Here are 6 crystals of space group I4/mmm with their formation energy, volume per atom, effective electron mass and minimum direct gap. Every value comes from an r2SCAN calculation run in VASP.

```
crystal,formation energy (eV/atom),volume per atom (Å³),electron mass (mₑ),minimum direct gap (eV)
Sr4As2O,-1.866,27.6,0.29,1.6
Ca4Sb2O,-1.854,25.7,0.24,1.5
Ba2HgH6,-0.348,15.0,0.49,1.7
Ca2HfO4,-3.466,14.1,0.52,4.4
La2MgO4,-3.511,13.5,0.56,3.0
Hf3Ti2O10,-3.516,10.1,2.13,1.8
```

A larger effective electron mass mostly comes with a smaller volume per atom. Not every crystal fits. Sr4As2O has an effective electron mass of 0.29 mₑ and Ca4Sb2O one of 0.24 mₑ, so the effective electron mass of Sr4As2O is larger. Yet the volume per atom of Sr4As2O is larger: 27.6 Å³ against 25.7 Å³. No crystal in the table exceeds the volume per atom of Sr4As2O, at 27.6 Å³, and none falls below that of Hf3Ti2O10, at 10.1 Å³.